Table of Fermi velocity, density of states near the Fermi level, volume per atom and density for crystals of space group P3m1

This entry collects 6 crystals of space group P3m1. For each one I list the Fermi velocity, density of states near the Fermi level, volume per atom and density, calculated in SIESTA at the vdW-DF-cx level.

<table>
<tr><th>crystal</th><th>mean Fermi velocity (×10⁵ m/s)</th><th>DOS within 0.2 eV of the Fermi level (states/eV per atom)</th><th>volume per atom (Å³)</th><th>density (g/cm³)</th></tr>
<tr><td>PtTeS</td><td>4.81</td><td>0.29</td><td>20.7</td><td>9.469</td></tr>
<tr><td>TaSbCl</td><td>5.29</td><td>0.43</td><td>21.9</td><td>8.536</td></tr>
<tr><td>NbSbCl</td><td>4.13</td><td>0.55</td><td>22.3</td><td>6.215</td></tr>
<tr><td>NbVC</td><td>2.46</td><td>0.56</td><td>12.4</td><td>6.973</td></tr>
<tr><td>TiNbB</td><td>2.73</td><td>0.73</td><td>14.1</td><td>5.946</td></tr>
<tr><td>TiNbC</td><td>2.68</td><td>0.94</td><td>13.3</td><td>6.363</td></tr>
</table>

The density of states near the Fermi level and the density tend to move in opposite directions in this table, although a few rows break the pattern. Compare NbVC and NbSbCl. The density of states near the Fermi level of NbVC is higher (0.56 states/eV per atom against 0.55 states/eV per atom), and still its density is higher (6.973 g/cm³ against 6.215 g/cm³). The density of PtTeS, 9.469 g/cm³, is the highest density here, while that of TiNbB, 5.946 g/cm³, is the lowest density.